**Effective electron mass and effective hole mass calculated for crystals that contain zinc**

The following table gives effective electron mass and effective hole mass for 20 crystals that contain zinc. The values were obtained with r2SCAN, as implemented in VASP. Structural relaxation was done separately, with PBEsol, before these calculations. The mean atomic mass is derived from the composition and does not depend on the calculations.

```
crystal,electron mass (mₑ),hole mass (mₑ),mean atomic mass (u)
ZnSe (R3m),0.13,0.3,72.2
Zn4TeSe3 (P3m1),0.13,0.3,78.3
MgZnCd2Te4 (Cm),0.13,0.3,103.1
Mg3ZnCd4Te8 (I-4m2),0.14,0.3,100.5
Zn5Se4S (R3m),0.15,0.3,67.5
Zn2In2CdO6 (R3m),0.16,0.8,51.7
MgZnSe2 (Pmc2_1),0.18,0.5,61.9
Mg3ZnTe4 (Cm),0.21,0.4,81.1
CaZn5O6 (R3),0.24,0.8,38.6
MgZn3O4 (P3m1),0.25,0.9,35.6
ZnSiN2 (R3m),0.25,0.7,30.4
Mg2ZnCdO4 (Pm),0.28,1.0,36.3
ZnAlInO4 (R3m),0.28,2.2,38.7
ZnSiO3 (Pnma),0.33,2.1,28.3
ZnGeN2 (R-3m),0.35,0.6,41.5
MgZn2Al2Si3N8 (Pm),0.36,1.0,25.3
YZnGaO4 (R3m),0.37,1.7,41.1
Sc2Zn2CdO6 (R3m),0.38,1.2,39.0
ZnSiO3 (Ibam),0.47,1.6,28.3
HfZnGeSnO6 (R3),0.62,2.4,53.1
```

Of the crystals in the table, 4 contain selenium. Their mean effective electron mass is 0.15 mₑ, while the others average 0.30 mₑ. As a tendency, the effective electron mass is larger for the crystals with a larger effective hole mass. MgZn3O4 does not follow this tendency: its effective hole mass is larger than that of ZnGeN2 (0.9 mₑ compared with 0.6 mₑ), yet its effective electron mass is smaller (0.25 mₑ compared with 0.35 mₑ).